### Crystals that contain carbon: calculated mean nearest-neighbour distance and minimum direct gap

We calculated the mean nearest-neighbour distance and minimum direct gap of 14 crystals that contain carbon using HSE06 as implemented in the unnamed code, and the results are collected in the following table.

| crystal | mean nearest-neighbour distance (Å) | minimum direct gap (eV) |
|---|---|---|
| MgCN2 (P6_3/mmc) | 1.4650 | 5.4 |
| MgCN2 (R-3m) | 1.4650 | 5.9 |
| CdCN2 (R-3m) | 1.5127 | 3.7 |
| MgC2 (C2/m) | 1.5656 | 4.8 |
| Hf2CN4 (P-3m1) | 1.7150 | 3.8 |
| SrC2 (C2/m) | 1.7493 | 4.0 |
| GeC (Iba2) | 1.7607 | 1.5 |
| SrB2C2 (I4/mcm) | 1.8048 | 1.4 |
| BaC2 (C2/m) | 1.8180 | 3.5 |
| Si6GeC5 (P31m) | 1.9340 | 2.3 |
| YAlCO (P6_3mc) | 1.9955 | 3.1 |
| Ga4C3 (R-3m) | 2.0078 | 2.1 |
| Mg2C (antifluorite) | 2.3445 | 2.3 |
| Ca2C (antifluorite) | 2.7153 | 0.8 |

In general, a larger mean nearest-neighbour distance goes along with a smaller minimum direct gap in this set. For YAlCO and GeC the tendency does not hold. With 1.9955 Å, the mean nearest-neighbour distance of YAlCO is larger than the 1.7607 Å of GeC, yet its minimum direct gap, 3.1 eV, is larger than 1.5 eV. Another case of this kind is Mg2C, whose mean nearest-neighbour distance of 2.3445 Å exceeds the 1.8048 Å of SrB2C2, yet whose minimum direct gap of 2.3 eV is larger than the corresponding 1.4 eV. The 4 crystals that contain nitrogen have a mean minimum direct gap of 4.7 eV, while the remaining ones average 2.6 eV. With mean nearest-neighbour distances of 1.7493 Å and 1.7607 Å, SrC2 and GeC are nearly alike in this respect, whereas their minimum direct gaps, 4.0 eV and 1.5 eV, are clearly not.